Crystals of space group Pm-3m: formation energy, mean nearest-neighbour distance and density of states near the Fermi level

This file covers 11 crystals of space group Pm-3m. Their formation energy, mean nearest-neighbour distance and density of states near the Fermi level are results of calculations with PBE in VASP 6.6.1, not measured values.

| crystal | formation energy (eV/atom) | mean nearest-neighbour distance (Å) | DOS within 0.2 eV of the Fermi level (states/eV per atom) |
|---|---|---|---|
| Mg3PbS4 | −1.0524 | 2.7453 | 0.021 |
| Gd3AlC | −0.3745 | 2.6736 | 0.477 |
| TlSn3N | 0.4613 | 2.6567 | 0.589 |
| Sc3CdC | −0.4892 | 2.4738 | 1.296 |
| TiIn3N4 | 0.0234 | 2.3150 | 0.316 |
| ZnRu3N | 0.1395 | 2.1680 | 0.951 |
| Mn3SnC | −0.0612 | 2.1056 | 0.806 |
| TlCo3N | 0.1672 | 2.1038 | 0.661 |
| TcN | −0.0656 | 2.0157 | 0.661 |
| LaB6 | −0.5618 | 1.8584 | 0.133 |
| NdB6 | −0.4747 | 1.8494 | 1.993 |

The formation energy ranges from −1.0524 eV/atom for Mg3PbS4 to 0.4613 eV/atom for TlSn3N. Within the present data, the density of states near the Fermi level gives little indication of the formation energy. Separating the 5 crystals that contain nitrogen from the others gives mean values of the formation energy of 0.1452 eV/atom and −0.5023 eV/atom, respectively.